This page gathers band gaps for 6 crystals that contain tin. None of these numbers are measured. They come from r2SCAN calculations run in GPAW 26.7.0. We did not relax the structures with the same method. They had already been relaxed with PBEsol. The mean atomic mass in the table is not a calculated result. It follows directly from the formula.

| crystal | structure | band gap (eV) | mean atomic mass (u) |
|---|---|---|---|
| K2SnAs2S6 | P-3 | 1.6 | 49.0 |
| Si3Sn | P3m1 | 0.2 | 50.7 |
| Cd2GeSnP4 | I-4 | 1.1 | 67.5 |
| CuAgSn2 | P3m1 | 0.0 | 102.2 |
| Cu2AgAuSn2 | I4mm | 0.0 | 111.6 |
| HfSn | CsCl type | 0.0 | 148.6 |

If you compare pairs of crystals, the one with the larger band gap mostly has the lower mean atomic mass. Compare Cd2GeSnP4 with Si3Sn: Cd2GeSnP4 has a larger band gap (1.1 eV versus 0.2 eV), and still its mean atomic mass of 67.5 u is higher than the 50.7 u of Si3Sn.